## Table of crystals that contain tantalum with band gaps

What follows is a table of 9 crystals that contain tantalum. The band gaps in it were calculated at the B3LYP level with VASP 6.6.1. Before these calculations, the structures had been relaxed with a different method, r2SCAN. The mean atomic mass column needs no calculation at all, since the formula fixes it.

| crystal | structure | band gap (eV) | mean atomic mass (u) |
|---|---|---|---|
| ScTaSiGeO8 | I-4m2 | 5.8 | 38 |
| K3Ta2NbB2O12 | Amm2 | 4.1 | 39 |
| Sc2TaNbO8 | C2 | 5.2 | 41 |
| K3Ta3B2O12 | P-62m | 4.5 | 44 |
| Y2TaNbO8 | C2 | 5.5 | 48 |
| La2TaNbO8 | C2 | 5.6 | 57 |
| Ba2TaAlO6 | Fm-3m | 5.5 | 58 |
| Ba2ScTaO6 | Pmm2 | 3.0 | 60 |
| Lu2TaNbO8 | C2 | 5.5 | 63 |

- Of all the entries, Ba2ScTaO6 has the smallest band gap (3.0 eV), while ScTaSiGeO8 has the largest (5.8 eV).
- In this table I can't see any clear relation between mean atomic mass and band gap.
- A clean example is Sc2TaNbO8 5.2 eV, Y2TaNbO8 5.5 eV, La2TaNbO8 5.6 eV: one element runs down its group and the band gap increases steadily.